Calculated effective hole mass and effective electron mass of sheets that contain selenium

Using VASP with rev-vdW-DF2, we calculated the effective hole mass and effective electron mass of 13 sheets that contain selenium. The table summarizes the values.

```
crystal               form  hole mass (mₑ)  electron mass (mₑ)
Sb4Te4SeS     single layer            0.36               0.109
SnSe              3 layers            0.22               0.132
InSe          single layer            3.78               0.176
Sn4SeS3           2 layers            0.24               0.181
Sn4Te2SeS     single layer            0.33               0.186
AgBiP2Se6         2 layers            1.18               0.188
GaSb3Te2SeS3  single layer            0.63               0.209
Ge2Sn2TeSe3       2 layers            0.17               0.237
Ge2Sn2Se3S        2 layers            0.28               0.245
HfSe2         single layer            0.17               0.322
PtSnSe4           3 layers            0.36               0.426
W2Se3S        single layer            0.45               0.431
MoSe2         single layer            0.65               0.567
```

The effective electron mass does not follow the effective hole mass in any clear way across this set.